**Data on surface energy and mean nearest-neighbour distance for films with (0001) faces**

This table contains calculated surface energy and mean nearest-neighbour distance for 7 films with (0001) faces. Method: rigid-ion Morse. Program: LAMMPS 22 Jul 2025.

<table>
<tr><th>crystal</th><th>crystal structure</th><th>film</th><th>surface energy (J/m²)</th><th>mean nearest-neighbour distance (Å)</th></tr>
<tr><td>Gd2O3(0001)</td><td>R-3c</td><td>5.0 Å</td><td>1.220</td><td>2.151</td></tr>
<tr><td>SiO2(0001)</td><td>P3_221</td><td>16.3 Å</td><td>2.586</td><td>1.567</td></tr>
<tr><td>Al2O3(0001)</td><td>R-3c</td><td>17.5 Å</td><td>2.734</td><td>1.782</td></tr>
<tr><td>MgGeO3(0001)</td><td>R-3</td><td>4.6 Å</td><td>1.185</td><td>1.889</td></tr>
<tr><td>MgSiO3(0001)</td><td>R-3</td><td>4.6 Å</td><td>1.455</td><td>1.836</td></tr>
<tr><td>MgSnO3(0001)</td><td>R-3</td><td>13.9 Å</td><td>0.981</td><td>2.009</td></tr>
<tr><td>MgTiO3(0001)</td><td>R-3</td><td>18.5 Å</td><td>1.093</td><td>1.930</td></tr>
</table>

A larger mean nearest-neighbour distance mostly goes with a lower surface energy in this set. An exception is Gd2O3(0001): its mean nearest-neighbour distance is larger than that of MgTiO3(0001) (2.151 Å against 1.930 Å), but its surface energy is higher (1.220 J/m² against 1.093 J/m²).